Table of band gap, ionisation energy and electron affinity for films that contain germanium

For 7 films that contain germanium, band gap, ionisation energy and electron affinity were calculated with BLYP in VASP 6.6.1 and are given in the table. Before these calculations, the structures had been relaxed with PBE.

| crystal | crystal structure | film | band gap (eV) | ionisation energy (eV) | electron affinity (eV) |
|---|---|---|---|---|---|
| Ge3N4(0001) | P6_3/m | 6.2 Å | 1.00 | 6.054 | 5.1 |
| SiGe5(11-20) | P3m1 | 8.1 Å, H-capped | 1.02 | 4.355 | 3.3 |
| GeSnTeS(010) | Cm | 4.2 Å | 1.08 | 4.623 | 3.5 |
| HfGeO4(100) | Cmmm | 13.2 Å | 1.10 | 7.716 | 6.6 |
| Si2Ge(001) | C2/c | 6.5 Å, H-capped | 1.24 | 4.543 | 3.3 |
| In2Ge2O7(110) | C2/m | 15.9 Å | 1.46 | 7.256 | 5.8 |
| SiGe(010) | Cm | 4.0 Å, H-capped | 2.13 | 4.855 | 2.7 |

At the top of the range in electron affinity stood HfGeO4(100) with 6.6 eV, and at the bottom SiGe(010) with 2.7 eV. In most pairs of crystals, the one with the higher ionisation energy also had the larger electron affinity. The comparison of SiGe(010) with SiGe5(11-20) ran the other way. With 4.855 eV against 4.355 eV, SiGe(010) had the higher ionisation energy, yet its electron affinity of 2.7 eV was smaller than the 3.3 eV of SiGe5(11-20). Of the crystals listed, 3 contain silicon. Their mean electron affinity was 3.1 eV, that of the others 5.2 eV.